Shear modulus and volume per atom of crystals that contain bismuth

We calculated shear modulus and volume per atom for 6 crystals that contain bismuth. All values come from HSE06 calculations carried out in the unnamed plane-wave code.

```
crystal	structure	shear modulus (GPa)	volume per atom (Å³)
Ba2SrCaLi4Bi4	C2/m	23.5	30.246
Ca2ScBiO6	R-3	74.0	13.088
CuBiO2	R-3m	24.5	17.180
BiSb7	R3m	24.3	31.936
BaSrLi2Bi2	P-3m1	24.1	31.256
BaCaLi2Bi2	P-3m1	25.6	29.318
```

In volume per atom, the table spans from Ca2ScBiO6, at 13.088 Å³, up to BiSb7, at 31.936 Å³. As a rule, though not without exceptions, the shear modulus is lower for crystals whose volume per atom is larger.

The comparison of BiSb7 with Ba2SrCaLi4Bi4 runs against the tendency: the volume per atom of BiSb7 is larger (31.936 Å³ against 30.246 Å³), whereas its shear modulus is higher (24.3 GPa against 23.5 GPa). The 3 crystals that contain lithium have a mean volume per atom of 30.273 Å³, compared with 20.735 Å³ for the others.